We computed densities with PBE in VASP 6.6.1 for 16 crystals that contain platinum, and the table gives the results. The mean atomic mass in the table is not a calculated result: it follows directly from the chemical formula.

```
crystal             density (g/cm³)  mean atomic mass (u)
Pt3Se (Cu3Au type)            16.78                 166.1
BaPtPbSe3 (P4mm)               7.45                 129.4
Be2PtF (R-3m)                  9.11                  58.0
Ca3PtH2 (P6_3/mmc)             3.20                  52.9
Al2Pt (P4mm)                   8.22                  83.0
PtC3 (Cu3Au type)              9.88                  57.8
NiPt5 (P4/mmm)                19.30                 172.3
Ti2PtTe2 (P6/mmm)              7.61                 109.2
ScPtCl4 (P4/mmm)               4.95                  63.6
ZnPtP2Te3 (R-3m)               6.74                 100.7
CaPtS3 (P4mm)                  4.89                  66.3
Au3PtSn (Pm-3m)               11.41                 180.9
PtRu2 (I4/mmm)                15.28                 132.4
PtSb2 (CdI2 type)              9.80                 146.2
PtH5 (P6/mmm)                  5.86                  33.4
TlPt (P6/mmm)                 13.31                 199.7
```

Of all entries, NiPt5 has the highest density, at 19.30 g/cm³, and Ca3PtH2 the lowest, at 3.20 g/cm³. The density and the mean atomic mass tend to go up together: where the density is higher, the mean atomic mass is mostly higher as well. The tendency does not hold for PtC3 compared with BaPtPbSe3. Although the density of PtC3 is higher, at 9.88 g/cm³ against 7.45 g/cm³, its mean atomic mass of 57.8 u is lower than the 129.4 u of BaPtPbSe3. Why is BaPtPbSe3 less dense than PtC3 when its atoms are heavier? Each atom takes up more room (28.8 Å³ against 9.7 Å³), and that explains it. With densities of 9.88 g/cm³ and 9.80 g/cm³, PtC3 and PtSb2 are almost alike in this respect, yet their mean atomic masses differ clearly (57.8 u and 146.2 u).